### Crystals that contain indium and their elastic constant C44, Poisson's ratio and elastic constant C13

I ran 9 crystals that contain indium through UPET at the PET-OMat-S level. The table gives their elastic constant C44, Poisson's ratio and elastic constant C13. The mean atomic mass only depends on the formula. It isn't one of the calculated values.

| crystal | C44 (GPa) | Poisson's ratio | C13 (GPa) | mean atomic mass (u) |
|---|---|---|---|---|
| Sc5In2N7 (I4/mmm) | 131 | 0.2225 | 112.9 | 39.46 |
| Ga3InN4 (P3m1) | 73 | 0.2544 | 74.2 | 47.50 |
| Al3GaIn2P6 (P3m1) | 34 | 0.2658 | 36.1 | 47.18 |
| In6Sb5P (P-4m2) | 26 | 0.2958 | 31.5 | 110.72 |
| In3NiCu (P3m1) | 34 | 0.3157 | 46.6 | 93.34 |
| InFe2Co (P4/mmm) | 77 | 0.3251 | 100.9 | 71.36 |
| In2Ni (I4/mcm) | 21 | 0.3354 | 43.6 | 96.11 |
| Y4InAgHg2 (R-3m) | 20 | 0.3404 | 36.4 | 122.44 |
| NaInS2 (I-42d) | 17 | 0.3563 | 28.4 | 50.48 |

If you sort by elastic constant C44, the elastic constant C13 mostly rises along with it. A higher elastic constant C44 tends to mean a higher elastic constant C13. In2Ni and Al3GaIn2P6 are a counterexample. With 34 GPa against 21 GPa, Al3GaIn2P6 has the higher elastic constant C44. But its elastic constant C13 is lower: 36.1 GPa, against 43.6 GPa for In2Ni. For elastic constant C44, Sc5In2N7 is at the top with 131 GPa. NaInS2 is at the bottom with 17 GPa.